For 8 crystals that contain silver, the mean nearest-neighbour distance and band gap were calculated with GAM using VASP 6.6.1, and the results are gathered in the following table. Whereas the other quantities were calculated, the mean atomic mass is obtained directly from the formula of each crystal.

<table>
<tr><th>crystal</th><th>structure</th><th>mean nearest-neighbour distance (Å)</th><th>band gap (eV)</th><th>mean atomic mass (u)</th></tr>
<tr><td>AgPN2</td><td>I-42d</td><td>1.856</td><td>2.1</td><td>41.7</td></tr>
<tr><td>AlAgO2</td><td>P6_3/mmc</td><td>2.004</td><td>1.5</td><td>41.7</td></tr>
<tr><td>In2CuAgS4</td><td>I-4</td><td>2.467</td><td>0.5</td><td>66.2</td></tr>
<tr><td>LiIn2AgS4</td><td>I-4</td><td>2.516</td><td>1.7</td><td>59.1</td></tr>
<tr><td>Al4Ni3Ag</td><td>Im-3m</td><td>2.580</td><td>0.0</td><td>49.0</td></tr>
<tr><td>Al2NiAg</td><td>Heusler</td><td>2.650</td><td>0.0</td><td>55.1</td></tr>
<tr><td>Al8NiAg7</td><td>Pm-3m</td><td>2.706</td><td>0.0</td><td>64.4</td></tr>
<tr><td>AlAg</td><td>CsCl type</td><td>2.808</td><td>0.0</td><td>67.4</td></tr>
</table>

The largest mean nearest-neighbour distance in the table is found for AlAg, namely 2.808 Å, and the smallest for AgPN2, namely 1.856 Å. Broadly speaking, the mean nearest-neighbour distance falls as the band gap rises in this set, so that crystals with a larger band gap mostly show a smaller mean nearest-neighbour distance. LiIn2AgS4 runs against this tendency: its band gap of 1.7 eV is larger than that of AlAgO2 (1.5 eV), yet its mean nearest-neighbour distance, 2.516 Å, is larger than the 2.004 Å found for AlAgO2.